The table gives the formation energy, density, maximum zone-centre phonon frequency without LO shift and volume per atom of 7 crystals of space group P3m1, all of which I computed at the PET-MAD-S 1.6+D3(BJ) level using UPET 0.3.1.

```
crystal     formation energy (eV/atom)  density (g/cm³)  max. phonon at Γ, no LO shift (cm⁻¹)  volume per atom (Å³)
W4Te3Se5                         -0.39             9.36                                   305                 22.37
HfSiC2                           -0.20             7.38                                   874                 12.97
CdPbSe2                          -0.56             5.96                                   177                 33.28
GaIn7TeSe7                       -0.63             5.50                                   255                 29.34
In4TeSe2S                        -0.62             5.40                                   263                 29.84
TiSn3Se4S4                       -0.72             5.00                                   343                 23.49
ScAl2Ga3P6                       -0.65             3.25                                   463                 21.01
```

The formation energy ranges from -0.72 eV/atom for TiSn3Se4S4 to -0.20 eV/atom for HfSiC2. In general, the formation energy is higher where the density is higher, although the trend is not strict. An exception is found for W4Te3Se5 and HfSiC2: the density of W4Te3Se5 is higher (9.36 g/cm³ against 7.38 g/cm³), yet its formation energy is lower (-0.39 eV/atom against -0.20 eV/atom).